# Elastic constant C33, mean nearest-neighbour distance, longitudinal speed of sound and density of crystals that contain nitrogen

Using PET-OMAD-S in UPET 0.3.1, the elastic constant C33, mean nearest-neighbour distance, longitudinal speed of sound and density were calculated for 11 crystals that contain nitrogen, and the results are tabulated below.

| crystal | structure | C33 (GPa) | mean nearest-neighbour distance (Å) | longitudinal speed of sound (km/s) | density (g/cm³) |
|---|---|---|---|---|---|
| Al2PN | P-4m2 | 176.2 | 2.0587 | 8.7 | 2.78 |
| ScAl2InN4 | P3m1 | 264.7 | 1.9632 | 7.5 | 4.44 |
| YAl4N5 | I4/m | 352.9 | 1.9805 | 9.7 | 4.57 |
| YSc2Ga2N5 | R3m | 377.5 | 2.2071 | 7.2 | 5.84 |
| TiAlN2 | P4/mmm | 391.0 | 2.0639 | 9.9 | 4.75 |
| HfTiNbN3 | P3m1 | 402.3 | 2.1649 | 7.0 | 9.60 |
| GaBN2 | P-4m2 | 492.3 | 1.7027 | 9.5 | 5.39 |
| Hf3Si3N8 | R-3m | 509.8 | 1.8868 | 7.4 | 8.09 |
| TaNbCN | P4/mmm | 647.0 | 2.2017 | 6.7 | 11.62 |
| Nb2WCN2 | P3m1 | 717.7 | 2.1869 | 7.4 | 10.71 |
| V3MoN4 | P-6m2 | 803.0 | 2.0680 | 9.4 | 7.24 |

As a tendency, a higher density goes with a lower longitudinal speed of sound. Compare TiAlN2 with Al2PN: the density is 4.75 g/cm³ against 2.78 g/cm³, so higher for TiAlN2, while the longitudinal speed of sound of TiAlN2 is higher, 9.9 km/s against 8.7 km/s.

The longitudinal speed of sound of TiAlN2 is the highest in the table, at 9.9 km/s, and that of TaNbCN the lowest, at 6.7 km/s. Splitting the table, the 3 crystals that contain niobium give a mean longitudinal speed of sound of 7.0 km/s, and the rest give 8.7 km/s.